# Table of minimum direct gaps for crystals of space group R-3m

This table lists the minimum direct gaps of 9 crystals of space group R-3m, calculated with r2SCAN+rVV10 in VASP. The structures used here come from an earlier relaxation with PBEsol. The mean atomic mass is taken from the formula rather than from the calculations.

| crystal | minimum direct gap (eV) | mean atomic mass (u) |
|---|---|---|
| GaAlN2 | 3.51 | 31.2 |
| KYS2 | 3.38 | 48.0 |
| ScAlN2 | 3.06 | 25.0 |
| YCuO2 | 2.95 | 46.1 |
| Ba2SO | 2.40 | 80.7 |
| KAsS2 | 1.95 | 44.5 |
| AgBiS2 | 1.44 | 95.2 |
| MgCdSe2 | 1.35 | 73.7 |
| AgBiSe2 | 1.09 | 118.7 |

In most cases, the crystals with a higher mean atomic mass show a smaller minimum direct gap. KYS2 and KAsS2 go against the trend. With 48.0 u against 44.5 u, KYS2 has the higher mean atomic mass, yet its minimum direct gap of 3.38 eV is larger than the 1.95 eV of KAsS2.